**Gap between filled and empty levels, change in volume per atom and maximum atomic spin moment across a set of point defects in crystals that contain titanium**

Below are the gap between filled and empty levels, change in volume per atom and maximum atomic spin moment of 12 point defects in crystals that contain titanium. All values were calculated with PBE using VASP.

```
crystal,crystal structure,defect,gap between filled and empty levels (eV),change in volume (%),max. spin moment of an atom (μB)
MgTi2MnO6,R3,"Sc-doped, cell of 40 atoms",0.000,0.0,4.137
TiPtSi,half-Heusler,25% Mn,0.000,-0.4,3.493
Ba2HfTiO6,Fm-3m,"Fe-doped, cell of 40 atoms",0.000,-1.7,3.278
TiVO3,R3c,"Zr-doped, cell of 40 atoms",0.327,1.7,1.855
Rb2TiCl6,Fm-3m,"W-doped, cell of 36 atoms",0.000,0.2,1.400
Ti3NiO6,R3,16.7% N,0.050,0.8,0.971
TiO2,Pbcn,25% Nb,0.000,3.7,0.334
BaSrTi2O6,Amm2,4.17% P,0.000,5.1,0.320
Li4TiO4,Cmcm,"Sb-doped, cell of 36 atoms",0.373,2.2,0.201
Ti2GaCuO6,R3,"Sn-doped, cell of 40 atoms",0.063,2.9,0.191
TiSi2O6,C222,"Bi-doped, cell of 36 atoms",0.434,2.2,0.154
HfTiGe2O8,I-4m2,"Ga-doped, cell of 24 atoms",0.000,0.9,0.104
```

None of the other crystals reaches the maximum atomic spin moment of Sc-doped MgTi2MnO6, which is 4.137 μB, and none goes below that of Ga-doped HfTiGe2O8, which is 0.104 μB. Where the maximum atomic spin moment is larger, the change in volume per atom is usually smaller. A case that breaks the pattern is TiO2 with 25% Nb next to Ga-doped HfTiGe2O8. Its maximum atomic spin moment is larger, 0.334 μB compared with 0.104 μB, and still its change in volume per atom is larger, 3.7 % compared with 0.9 %.